**Results: net spin moment per atom and density of crystals that contain chromium**

The table below lists the net spin moment per atom and density of 19 crystals that contain chromium, as calculated with PBEsol in CP2K.

```
crystal,structure,net moment per atom (μB),density (g/cm³)
CrAgO2,R-3m,0.75,6.7
ZrCrAgTe4,P2/m,0.43,6.6
ZrCrAgSe4,P2/m,0.43,6.0
CrCdTe2,R3m,1.00,5.4
SrCr2As2,I4/mmm,0.00,5.7
Cr3Ag3Te3Se2S,Cm,0.75,6.5
Cr2HF,P-4m2,1.43,5.0
Cr2MoO9,Cmmm,0.03,3.5
ZrCrAgS4,P2/m,0.42,4.6
LiCrO2,R-3m,0.75,4.3
CrAuO2,R-3m,0.75,9.9
Sr2CrO4,I4/mmm,0.29,5.4
VCr2Te4,C2/m,1.28,6.6
Cr3Ag2TeSe4S2,P3,0.15,6.6
CrAgS2,P-3m1,0.75,5.6
Cr3Ag2TeSe5S,P31m,0.13,6.8
Cr3Ag2TeSeS5,P3,0.16,5.9
LiCrS2,C2/m,0.00,3.4
NaCrS2,P-3m1,0.75,3.3
```

No tendency linking the net spin moment per atom to the density could be identified from these data. The densities range from 3.3 g/cm³ for NaCrS2 to 9.9 g/cm³ for CrAuO2. In ZrCrAgS4 4.6 g/cm³, ZrCrAgSe4 6.0 g/cm³, ZrCrAgTe4 6.6 g/cm³, where one element is exchanged for successive members of the same group, the density grows from each compound to the next.